For 10 crystals that contain antimony, mean nearest-neighbour distance and formation energy were computed at the PET-MAD-S 1.6 level with UPET 0.3.1, as listed below. Mean atomic mass comes from the formula, not from the calculations.

```
crystal,mean atomic mass (u),mean nearest-neighbour distance (Å),formation energy (eV/atom)
NaPdPtSb (P3m1),111.56,2.713,-0.2064
Mg2SbN3 (Cmc2_1),35.40,2.009,-0.5452
Y2MgGeSb (Pmc2_1),79.30,2.923,-0.8777
In3Sb2N (P3m1),100.33,2.497,0.1449
B2SbP (R3m),43.59,2.032,0.0611
AlGa2SbN2 (I-4m2),52.70,2.110,-0.4435
Ga4SbAs3 (P3m1),78.18,2.479,-0.3575
AlSbP2Cl2 (P2/m),46.93,2.386,-0.3717
Ga2BSb2As (I-4m2),78.12,2.471,0.4146
PbSb2P2I2 (R3m),109.50,2.907,0.0769
```

The mean nearest-neighbour distance is largest for Y2MgGeSb at 2.923 Å and smallest for Mg2SbN3 at 2.009 Å. Crystals with a larger mean nearest-neighbour distance mostly have a higher mean atomic mass as well. Counterexample: Y2MgGeSb, mean nearest-neighbour distance 2.923 Å, mean atomic mass 79.30 u, against NaPdPtSb, mean nearest-neighbour distance 2.713 Å, mean atomic mass 111.56 u. The mean nearest-neighbour distance is larger for Y2MgGeSb, the mean atomic mass lower.